## Calculated mean nearest-neighbour distance and density for a set of crystals that contain calcium

This table gives calculated values of the mean nearest-neighbour distance and density for 12 crystals that contain calcium. The calculations used PET-OMat-S and were carried out in UPET. Of the quantities listed, the mean atomic mass alone is taken from the formula and not from the calculations.

| crystal | mean nearest-neighbour distance (Å) | density (g/cm³) | mean atomic mass (u) |
|---|---|---|---|
| CaLaSn5Pb (Pmmm) | 3.3644 | 7.23 | 122 |
| Ba2CaOsO6 (Fm-3m) | 2.1878 | 6.60 | 60 |
| Ca2Cu6P5 (I4/mmm) | 2.4461 | 5.18 | 47 |
| Ca3Ga8 (Immm) | 2.7243 | 4.62 | 62 |
| CaGa2 (P6_3/mmc) | 2.7951 | 4.61 | 60 |
| CaIn (CsCl type) | 3.3493 | 4.45 | 77 |
| Sr3Ca5In2Bi2 (Fmm2) | 3.3119 | 4.17 | 93 |
| CsCaBr3 (cubic perovskite) | 3.1248 | 3.56 | 83 |
| Ca2ZnAs2 (I4/mmm) | 2.5711 | 3.44 | 59 |
| CaMgAsI (Pmm2) | 2.7597 | 2.96 | 67 |
| Ca3Si5Ge (R3) | 2.6147 | 2.82 | 37 |
| CaS3 (Pmm2) | 2.5003 | 2.57 | 34 |

A larger mean nearest-neighbour distance is, for the most part, accompanied by a higher mean atomic mass. Ca3Si5Ge and Ba2CaOsO6 do not follow the tendency. The mean nearest-neighbour distance is 2.6147 Å for Ca3Si5Ge and 2.1878 Å for Ba2CaOsO6, so larger for Ca3Si5Ge, while the mean atomic mass of Ca3Si5Ge (37 u) is lower than that of Ba2CaOsO6 (60 u). The values of the mean nearest-neighbour distance span the interval between 2.1878 Å, found for Ba2CaOsO6, and 3.3644 Å, found for CaLaSn5Pb. CaLaSn5Pb and CaIn have nearly the same mean nearest-neighbour distance, 3.3644 Å and 3.3493 Å, yet their mean atomic masses differ clearly, at 122 u and 77 u.